Here are 11 crystals that contain titanium together with their densities of states near the Fermi level. These values are calculated, not measured: the method is LDA (VWN), and the program is FLEUR MaX-R8.1. A relaxation with PBE provided the crystal structures for these calculations. Note the difference in kind here: the mean atomic mass comes from the formula alone, not from the calculations.

```
crystal	mean atomic mass (u)	DOS within 0.2 eV of the Fermi level (states/eV per atom)
Sr2TiRuO6 (I4/m)	42	0.566
TiMoN2 (P3m1)	43	0.441
TiMoN2 (P-3m1)	43	0.288
TiNb2CN2 (P-3m1)	46	0.438
TiNb2N3 (P-3m1)	46	0.453
TiVMn (Imma)	51	0.641
HfTi2MoN4 (P3m1)	53	0.589
TiAlMo6 (Pm-3)	81	0.715
Ti2NiCu3W2 (I4mm)	89	1.048
TiMo7 (P2/m)	90	0.553
TiIr (CsCl type)	120	1.728
```

Comparing the columns, crystals with a higher mean atomic mass mostly have a higher density of states near the Fermi level as well. An exception appears with TiNb2CN2 and Sr2TiRuO6. Although TiNb2CN2 has the higher mean atomic mass (46 u against 42 u), its density of states near the Fermi level of 0.438 states/eV per atom is lower than the 0.566 states/eV per atom of Sr2TiRuO6.